## Calculated maximum zone-centre phonon frequency without LO shift, mean nearest-neighbour distance and minimum optical phonon frequency of crystals of space group Pmm2

The table below gives maximum zone-centre phonon frequency without LO shift, mean nearest-neighbour distance and minimum optical phonon frequency for 13 crystals of space group Pmm2. All values were obtained from PBE calculations carried out in VASP.

| crystal | max. phonon at Γ, no LO shift (cm⁻¹) | mean nearest-neighbour distance (Å) | min. optical phonon at Γ (cm⁻¹) |
|---|---|---|---|
| Al3BAs2N2 | 714.8 | 2.06 | −595.9 |
| TaPb2BiO6 | 811.3 | 2.10 | −133.3 |
| SnPbSe2 | 90.9 | 2.97 | −44.5 |
| ZrTiPb2O6 | 718.0 | 2.05 | 45.2 |
| ScCuTeO | 390.3 | 2.21 | 48.8 |
| ZrTiSi2 | 366.5 | 2.71 | 49.4 |
| Zr3HfO8 | 678.4 | 2.07 | 57.0 |
| LiInTeO | 400.5 | 2.32 | 57.5 |
| BaCaHf2O6 | 752.6 | 2.17 | 71.3 |
| Li2TaNbO6 | 847.6 | 1.94 | 75.7 |
| TiVGe2 | 332.2 | 2.66 | 83.6 |
| AlInAsN | 693.7 | 2.14 | 108.9 |
| GaAl3N4 | 730.6 | 1.91 | 178.8 |

The values of the mean nearest-neighbour distance span a range between GaAl3N4, at 1.91 Å, and SnPbSe2, at 2.97 Å. As a rule, though not without exceptions, the crystals with the higher maximum zone-centre phonon frequencies without LO shift show the smaller mean nearest-neighbour distances.

TaPb2BiO6 runs against this trend. Its maximum zone-centre phonon frequency without LO shift is higher than that of ZrTiPb2O6 (811.3 cm⁻¹ against 718.0 cm⁻¹), yet its mean nearest-neighbour distance is larger (2.10 Å against 2.05 Å). The same kind of deviation appears for BaCaHf2O6 relative to Al3BAs2N2, since BaCaHf2O6 combines a higher maximum zone-centre phonon frequency without LO shift (752.6 cm⁻¹, compared with 714.8 cm⁻¹) with a larger mean nearest-neighbour distance (2.17 Å, compared with 2.06 Å). Negative entries in the table of phonon frequencies correspond to imaginary frequencies. Their presence shows that the structure, as given, is not stable.